The 9 point defects in crystals that contain silicon in the table below are compared by their change in volume per atom and distance to the site's neighbours, which were computed with UPET 0.3.1 at the PET-OMat-S level.

```
crystal   crystal structure                      defect  change in volume (%)  mean distance to neighbours (Å)
Ir4SiGe3                 R3  Sb-doped, cell of 32 atoms                 2.406                             2.92
Si7SnC8                 R3m                     4.17% N                -0.642                             2.02
Si5Sn                  P3m1  Co-doped, cell of 24 atoms                -2.164                             2.22
WSi2                 P6_222  Pt-doped, cell of 27 atoms                 1.629                             2.66
Si                  diamond                    1.85% Sb                 0.978                             2.57
SiGe                     Cm  Bi-doped, cell of 32 atoms                 2.362                             2.70
Ti2Si3C5                R3m                       20% N                -1.684                             1.94
Si2Ge3C                P3m1  Ga-doped, cell of 24 atoms                 0.159                             2.38
CoSi              CsCl type                    6.25% Zn                 1.588                             2.52
```

Crystals with a larger change in volume per atom tend to have a larger distance to the site's neighbours as well, although this is a general tendency and not a strict rule. An example that breaks the trend is Si7SnC8 with 4.17% N, whose change in volume per atom of -0.642 % is larger than the -2.164 % of Co-doped Si5Sn, but whose distance to the site's neighbours of 2.02 Å is smaller than the 2.22 Å of Co-doped Si5Sn.

The two ends of the range of change in volume per atom are Sb-doped Ir4SiGe3, with the largest change in volume per atom of 2.406 %, and Co-doped Si5Sn, with the smallest change in volume per atom of -2.164 %. The mean change in volume per atom of the other crystals is 1.133 %, while the 3 that contain carbon reach a mean of -0.722 %.